**Calculated density of states near the Fermi level, formation energy and mean nearest-neighbour distance of crystals of two elements**

For each of 9 crystals of two elements, the table gives density of states near the Fermi level, formation energy and mean nearest-neighbour distance. Values are results of rVV10 calculations carried out with the unnamed code.

| crystal | structure | DOS within 0.2 eV of the Fermi level (states/eV per atom) | formation energy (eV/atom) | mean nearest-neighbour distance (Å) |
|---|---|---|---|---|
| ThAu2 | P6/mmm | 0.64 | -0.7465 | 2.97 |
| TaS2 | P6_3/mmc | 0.83 | -1.1542 | 2.50 |
| MoS3 | Cmcm | 0.42 | -0.3252 | 2.25 |
| MgCu2 | cubic Laves | 0.41 | -0.1410 | 2.64 |
| MoSe3 | Cmcm | 0.58 | -0.0265 | 2.42 |
| AuO2 | rutile | 0.33 | -0.0197 | 2.04 |
| V2Se | P4/nmm | 0.89 | -0.3937 | 2.58 |
| PdSe2 | CdI2 type | 0.45 | -0.2633 | 2.58 |
| NiSe2 | P6_3/mmc | 0.63 | -0.0911 | 2.45 |

- The highest formation energy in the table belongs to AuO2 (-0.0197 eV/atom), the lowest to TaS2 (-1.1542 eV/atom).
- A higher density of states near the Fermi level mostly goes with a lower formation energy in this set.
- NiSe2 and MoS3 do not follow this tendency. NiSe2 has the higher density of states near the Fermi level (0.63 states/eV per atom against 0.42 states/eV per atom), but its formation energy (-0.0911 eV/atom) is higher than that of MoS3 (-0.3252 eV/atom).
- A similar density of states near the Fermi level does not imply a similar formation energy: ThAu2 and NiSe2 have densities of states near the Fermi level of 0.64 states/eV per atom and 0.63 states/eV per atom, but formation energies of -0.7465 eV/atom and -0.0911 eV/atom.